# Elemental crystals: Fermi velocity, Drude plasma energy and product of resistivity and mean free path

The table below lists the Fermi velocity, Drude plasma energy and product of resistivity and mean free path of 8 elemental crystals. I calculated all values with optB88-vdW in VASP.

| crystal | structure | mean Fermi velocity (×10⁵ m/s) | Drude plasma energy (eV) | resistivity × mean free path (×10⁻¹⁶ Ω m²) |
|---|---|---|---|---|
| Ti | P6/mmm | 2.23 | 3.2 | 13.650 |
| Ca | fcc | 3.33 | 3.8 | 12.137 |
| Li | bcc | 8.34 | 6.7 | 9.386 |
| Hf | fcc | 4.70 | 6.5 | 5.951 |
| Zr | fcc | 4.94 | 6.7 | 5.772 |
| Os | hcp | 7.54 | 8.4 | 5.482 |
| Tc | hcp | 5.21 | 8.1 | 4.871 |
| Ta | bcc | 5.88 | 8.9 | 4.189 |

No crystal in the table has a Fermi velocity above that of Li (8.34 ×10⁵ m/s) or below that of Ti (2.23 ×10⁵ m/s). I see a tendency for Drude plasma energy and Fermi velocity to go up together, with some exceptions. Not every pair fits. The Fermi velocity of Ta is lower than that of Li (5.88 ×10⁵ m/s against 8.34 ×10⁵ m/s), although the Drude plasma energy of Ta is higher (8.9 eV against 6.7 eV).